The extinction coefficient at 589 nm and reflectance at 589 nm of 10 crystals of three elements were obtained from r2SCAN (shifted to the HSE03 gap) calculations performed with VASP and are collected in the table.

| crystal | structure | extinction coefficient at 589 nm | reflectance at 589 nm (%) |
|---|---|---|---|
| AlAgSe2 | I-42d | 0.011 | 20.55 |
| GaInS3 | Cc | 0.001 | 18.36 |
| GaIn3S6 | P1 | 0.021 | 18.75 |
| Mo3SiGe5 | C2 | 2.810 | 55.19 |
| Ga3InS6 | P1 | 0.000 | 18.52 |
| Al7InN8 | P-3m1 | 0.000 | 14.98 |
| CdCN2 | R-3m | 0.000 | 12.02 |
| Mo3Si4Ge2 | C2 | 2.557 | 55.91 |
| ZnCN2 | R-3m | 0.000 | 13.59 |
| CaAg2S2 | P-3m1 | 0.222 | 21.16 |

Where the extinction coefficient at 589 nm is higher, the reflectance at 589 nm is mostly higher too. Not every pair fits. For GaInS3 the extinction coefficient at 589 nm is 0.001 and the reflectance at 589 nm is 18.36 %. For Ga3InS6 they are 0.000 and 18.52 %. The reflectance at 589 nm of GaInS3 is lower, although its extinction coefficient at 589 nm is higher.